We collect here the change in volume per atom and distance to the site's neighbours of 15 point defects in crystals that contain germanium. Each value was computed with r2SCAN using VASP.

| crystal | crystal structure | defect | change in volume (%) | mean distance to neighbours (Å) |
|---|---|---|---|---|
| SiGeN2O | Cc | 25% Ga | 3.885 | 1.8766 |
| Cu2HgGeS4 | I-42m | 10% Cd | 2.771 | 2.5381 |
| Si3Ge5 | Cm | 8.33% Sb | 2.241 | 2.6066 |
| SiGe | Imm2 | Bi-doped, cell of 32 atoms | 2.126 | 2.6429 |
| Si5Ge2C3 | Cm | 11.1% B | 2.093 | 2.0168 |
| Si7Ge3 | Cm | Bi-doped, cell of 30 atoms | 2.045 | 2.6615 |
| HfTiSi3Ge | C2 | 25% Sb | 1.968 | 2.8371 |
| Si2GeSn | P3m1 | 5.56% In | 1.198 | 2.6687 |
| Ge2Sn | P3m1 | As-doped, cell of 24 atoms | 1.000 | 2.6324 |
| Si7Ge4Sn | Cm | Al-doped, cell of 36 atoms | 0.374 | 2.4293 |
| Si4Ge7Sn | P3m1 | 25% P | -0.164 | 2.4885 |
| CdGeAs2 | I-42d | 12.5% Ga | -0.350 | 2.5188 |
| Si3GeC2 | I-4m2 | P-doped, cell of 30 atoms | -0.885 | 2.2338 |
| GeSn | wurtzite | 25% P | -0.925 | 2.6035 |
| Si5Ge7 | R3 | 7.14% N | -4.776 | 2.0808 |

The table shows no clear relation between the distance to the site's neighbours and the change in volume per atom. The change in volume per atom ranges from -4.776 % for Si5Ge7 with 7.14% N to 3.885 % for SiGeN2O with 25% Ga.